Screening of films with (110) faces by minimum direct gap and ionisation energy

This table brings together the minimum direct gap and ionisation energy of 9 films with (110) faces. The numbers come from calculations with LDA in VASP 6.6.1. Structural relaxation was done in a separate step with HSE06, ahead of these calculations.

```
crystal        crystal structure    film  minimum direct gap (eV)  ionisation energy (eV)
Mg3BN3(110)               P4/mmm   6.5 Å                      1.1                   4.188
Ba2Sn3O8(110)               C2/m  11.4 Å                      2.1                   5.237
CuBSe2(110)                I-42d   7.4 Å                      1.3                   5.327
CdZnS2(110)                I-42d   7.9 Å                      1.8                   6.228
ZrO2(110)                 P2_1/c  10.9 Å                      3.7                   6.238
HfO2(110)                 P2_1/c   3.6 Å                      3.9                   6.907
Ca2Ge3O8(110)               C2/m   5.1 Å                      3.2                   7.235
ZnMoO4(110)                 P2/c   3.6 Å                      3.2                   7.934
MgF2(110)                 rutile  16.4 Å                      5.8                   9.207
```

Among these crystals, MgF2(110) has the largest minimum direct gap, at 5.8 eV, while Mg3BN3(110) has the smallest minimum direct gap, at 1.1 eV. The ionisation energy and the minimum direct gap follow each other fairly well. A higher ionisation energy usually means a larger minimum direct gap. Not every crystal fits, though. ZnMoO4(110) has an ionisation energy of 7.934 eV against 6.907 eV for HfO2(110), but its minimum direct gap, at 3.2 eV, is smaller than the 3.9 eV of HfO2(110). A nearly equal ionisation energy, 6.228 eV for CdZnS2(110) and 6.238 eV for ZrO2(110), does not mean a similar minimum direct gap: here it is 1.8 eV against 3.7 eV.